### Calculated effective hole mass and density: crystals of three elements

Let me start with what is in the table: 14 crystals of three elements and their effective hole mass and density, each value from a VASP 6.6.1 calculation with PBEsol.

| crystal | hole mass (mₑ) | density (g/cm³) |
|---|---|---|
| Al5InP6 (Cm) | 0.321 | 2.845 |
| In2CdF4 (I4/mmm) | 2.452 | 5.378 |
| Ca4ZnO5 (R-3m) | 0.916 | 3.988 |
| Be2HgS3 (P3m1) | 0.527 | 5.001 |
| Cd4HgS5 (P3m1) | 0.254 | 5.393 |
| CsRbSe3 (Cmc2_1) | 1.376 | 4.407 |
| TaAlO4 (C2/c) | 0.969 | 7.992 |
| Cu2HgI4 (P-42m) | 0.368 | 6.171 |
| Ce3ZrO8 (Pm-3m) | 2.294 | 7.066 |
| Rb2CdCl4 (I4/mmm) | 0.728 | 3.269 |
| Al2GaN3 (C222) | 0.613 | 4.259 |
| HgPb2S3 (P3m1) | 0.801 | 6.398 |
| Ti3SiO8 (C2/m) | 2.156 | 4.274 |
| FeHO2 (C2/c) | 0.996 | 4.312 |

If we look down the effective hole mass column, In2CdF4 has the largest effective hole mass, 2.452 mₑ, while Cd4HgS5 has the smallest effective hole mass, 0.254 mₑ. As for effective hole mass and density, I can't see a clear link between them in these numbers. Split the table into the 4 crystals that contain mercury and the others, and the mean effective hole mass is 0.488 mₑ for the first group and 1.282 mₑ for the second.